Data set on films with (110) faces: ionisation energy and electron affinity

This section reports the ionisation energy and electron affinity of 15 films with (110) faces. The values were calculated with VASP, using PBE. Prior to these calculations, the structures had been relaxed using PBEsol.

\begin{tabular}{lrrrr}
\hline
crystal & crystal structure & film & ionisation energy (eV) & electron affinity (eV) \\
\hline
BaS(110) & – & 11 Å, Ba at the surface & 3.7 & 2.08 \\
ScInN2(110) & P4/mmm & 4.5 Å & 3.8 & 3.70 \\
TiNiSi(110) & half-Heusler & 3.9 Å & 4.1 & 3.98 \\
Si2C(110) & Imma & 5.1 Å & 4.2 & 4.16 \\
InSb(110) & zinc blende & 13.8 Å & 4.5 & 3.95 \\
HgTe(110) & zinc blende & 9.2 Å & 4.8 & 4.21 \\
InAs(110) & zinc blende & 8.6 Å & 4.9 & 4.02 \\
Mg3Zn2O5(110) & I4/mmm & 6.4 Å & 4.9 & 2.73 \\
Cu4SeO(110) & P-43m & 13.2 Å & 5.1 & 4.68 \\
BAs(110) & zinc blende & 11.8 Å & 5.1 & 4.95 \\
ZnTe(110) & zinc blende & 12.9 Å & 5.1 & 3.37 \\
InP(110) & zinc blende & 8.3 Å & 5.2 & 3.89 \\
CsBr(110) & CsCl type & 6.0 Å & 5.2 & 1.28 \\
CdGeP2(110) & I-42d & 8.1 Å & 5.3 & 4.43 \\
HfSiO4(110) & I4\_1/amd & 4.7 Å & 7.8 & 3.79 \\
\hline
\end{tabular}

Of the crystals listed, BAs(110) has the largest electron affinity, 4.95 eV, and CsBr(110) has the smallest electron affinity, 1.28 eV. When the electron affinity is compared with the ionisation energy across the table, no systematic trend emerges.